The calculations cover 17 crystals of four elements. They were run with PBE+U in VASP. The table collects the resulting band gap on the k-point mesh, formation energy and maximum atomic spin moment. Zero stands for any gap under 0.1 eV.

| crystal | structure | gap on the k-point mesh (eV) | formation energy (eV/atom) | max. spin moment of an atom (μB) |
|---|---|---|---|---|
| LiEu4B3N6 | Im-3m | 0.5 | -1.24 | 6.7 |
| MnPdBi2O6 | C2/c | 0.8 | -1.50 | 4.4 |
| VTl2CuO4 | P2_1 | 2.2 | -1.59 | 0.0 |
| Na3MnPtO4 | Cmcm | 1.6 | -1.61 | 3.8 |
| LiNiMo2O8 | C2/c | 0.0 | -1.85 | 1.8 |
| K2Cr2Ga2O7 | P-3m1 | 2.2 | -1.93 | 2.9 |
| CsNaCrO3 | Cmcm | 0.9 | -1.94 | 2.1 |
| HfCr4Pb5O15 | Cmm2 | 0.6 | -1.99 | 2.9 |
| CrAgOF3 | P2_1 | 0.0 | -2.08 | 2.7 |
| Sr3CoRu2O9 | P-1 | 0.4 | -2.24 | 2.8 |
| MgCoBO4 | Ccc2 | 1.3 | -2.32 | 2.9 |
| Sr3MnIrO7 | I4mm | 0.0 | -2.41 | 3.5 |
| La2TlCoO6 | P2_1/c | 1.0 | -2.50 | 3.0 |
| NaFeP2O7 | P2_1 | 2.7 | -2.52 | 4.4 |
| Sr4MnRe2O12 | R3m | 0.8 | -2.66 | 4.4 |
| SrNiSi2O6 | C2/c | 4.5 | -2.94 | 1.8 |
| Y4V3SnO14 | R-3m | 1.5 | -3.19 | 1.0 |

The highest formation energy in the table is that of LiEu4B3N6. The lowest is that of Y4V3SnO14. The formation energy does not follow the band gap on the k-point mesh in any clear way. Neither rises nor falls with the other. Split the table into two groups. The 4 crystals that contain strontium average -2.56 eV/atom in formation energy. The rest average -2.02 eV/atom.